# Results for crystals of space group Pmmn: maximum atomic spin moments

Calculations with PBEsol in Quantum ESPRESSO 7.5 give the maximum atomic spin moments listed below for 15 crystals of space group Pmmn. The mean atomic masses are obtained from the formulas, not from the calculations.

| crystal | max. spin moment of an atom (μB) | mean atomic mass (u) |
|---|---|---|
| V2Se5 | 0.6 | 71 |
| Fe2PbS2O | 2.4 | 67 |
| CrAl2N3 | 1.9 | 25 |
| CoPdSi2 | 0.4 | 55 |
| SrFe2S2O | 2.9 | 47 |
| Co3Ag | 1.8 | 71 |
| FeNi3 | 2.8 | 58 |
| FeNi | 2.5 | 57 |
| Fe2TeSe | 1.8 | 80 |
| CoCu | 1.6 | 61 |
| NiPt | 0.8 | 127 |
| NiCu | 0.3 | 61 |
| Li2VAlO4 | 1.4 | 19 |
| NaV2O5 | 0.4 | 26 |
| BaFe2S2O | 3.0 | 55 |

In this set of crystals, the mean atomic mass does not follow the maximum atomic spin moment in any recognizable way. Of all crystals listed, BaFe2S2O has the largest maximum atomic spin moment (3.0 μB), while NiCu has the smallest (0.3 μB). For the 6 crystals that contain iron, the maximum atomic spin moment averages 2.6 μB. The other crystals average 1.0 μB.

Calculations of this sort leave open whether all these crystals can be made. Some of them have so far existed only on paper.